Crystals of space group R-3m that contain oxygen compared by band gaps

Using LAK in VASP, we obtained the band gaps of 12 crystals of space group R-3m that contain oxygen. The table shows them. The structures come from an earlier relaxation with PBEsol. The mean atomic mass follows directly from the composition. It is not computed.

| crystal | band gap (eV) | mean atomic mass (u) |
|---|---|---|
| Zr2Hf3O10 | 4.195 | 59 |
| Ti2CO | 0.000 | 31 |
| KLaO2 | 4.263 | 53 |
| NiO | 2.730 | 37 |
| GaAgO2 | 1.353 | 52 |
| AuSbO2 | 0.188 | 88 |
| Ba2CuClO2 | 2.717 | 68 |
| Ca2Ir3O8 | 0.000 | 60 |
| KYO2 | 4.633 | 40 |
| KScO2 | 4.315 | 29 |
| LaAgO2 | 3.416 | 70 |
| HfVO4 | 0.000 | 49 |

- Along KScO2 4.315 eV, KYO2 4.633 eV, KLaO2 4.263 eV, the band gap changes direction. The series differs in one element, which moves down its group.
- We find no clear link between band gap and mean atomic mass in these crystals.
- The mean band gap is 4.404 eV among the 3 crystals that contain potassium and 1.622 eV among the remaining ones.
- With similar band gaps of 2.730 eV and 2.717 eV, NiO and Ba2CuClO2 still differ in mean atomic mass, at 37 u and 68 u.